Crystals that contain manganese compared by maximum lasting d-shell moment, maximum instantaneous d-shell moment and band gap

The table lists the maximum lasting d-shell moment, maximum instantaneous d-shell moment and band gap of 9 crystals that contain manganese, calculated with PBEsol+DMFT in w2dynamics 1.1.5 on the bands of Quantum ESPRESSO 7.5. Before these calculations, the crystal structures were relaxed with HSE06. The DMFT results are for the paramagnetic state at 600 K. Unlike the other columns, the mean atomic mass comes from the formula, not from the calculations.

```
crystal             mean atomic mass (u)  max. lasting moment of a d shell (μB)  max. instantaneous moment of a d shell (μB)  band gap (eV)
ZrMnIrGe (F-43m)                     103                                    0.3                                        1.841           0.00
BaMnF6 (Fm-3m)                        38                                    3.0                                        3.103           3.78
SrMnTeO6 (P312)                       41                                    3.0                                        3.165           2.75
MgMnW2O8 (P-1)                        48                                    4.8                                        4.824           2.82
MnWO4 (P2/c)                          50                                    4.8                                        4.835           2.88
MnTe (zinc blende)                    91                                    4.8                                        4.843           2.29
MnCdTe2 (P-4m2)                      106                                    4.8                                        4.848           1.49
MnCd3Te4 (P-43m)                     113                                    4.8                                        4.849           1.33
MnCuAgSiTe4 (I-4)                     96                                    4.8                                        4.851           1.09
```

Where the band gap is larger, the mean atomic mass tends to be lower. MnWO4 and SrMnTeO6 go against it. Although the band gap of MnWO4 (2.88 eV) is larger than that of SrMnTeO6 (2.75 eV), its mean atomic mass (50 u) is higher than the 41 u of SrMnTeO6. Likewise, MnCdTe2 has a larger band gap than MnCuAgSiTe4, 1.49 eV compared with 1.09 eV, and still its mean atomic mass is higher, 106 u compared with 96 u.